# The lattice parameter c, volume per atom and lattice parameter b of crystals of space group P2 that contain bismuth from calculation

Using UPET and PET-OMat-S, we determined the lattice parameter c, volume per atom and lattice parameter b of 7 crystals of space group P2 that contain bismuth. The table summarizes these results. The column for mean atomic mass followed from the composition alone and did not depend on the calculations.

| crystal | c (Å) | volume per atom (Å³) | b (Å) | mean atomic mass (u) |
|---|---|---|---|---|
| GeBiSbTe4 | 7.4013 | 34.383 | 9.249 | 131 |
| GeSnBi2Sb2Te8 | 7.5166 | 35.207 | 9.253 | 134 |
| SnBiSbTe4 | 7.6304 | 36.264 | 9.264 | 137 |
| NiAuSn6Bi2 | 6.7478 | 26.029 | 6.579 | 139 |
| AuPdSn6Bi2 | 6.8007 | 26.802 | 6.660 | 143 |
| AgAuSn6Bi2 | 6.9182 | 27.449 | 6.687 | 144 |
| CrMoBi4 | 9.6418 | 26.810 | 6.917 | 164 |

Among these crystals, the lattice parameter c was largest for CrMoBi4, with 9.6418 Å, and smallest for NiAuSn6Bi2, with 6.7478 Å. Across the table, the lattice parameter c and the lattice parameter b mostly increased together. The comparison of CrMoBi4 with GeSnBi2Sb2Te8 ran counter to this: a lattice parameter c of 9.6418 Å against 7.5166 Å came with a lattice parameter b of 6.917 Å against 9.253 Å, so the lattice parameter b of CrMoBi4 was smaller. Grouping the crystals showed a mean lattice parameter c of 6.8222 Å for the 3 that contain gold, against 8.0475 Å for all others.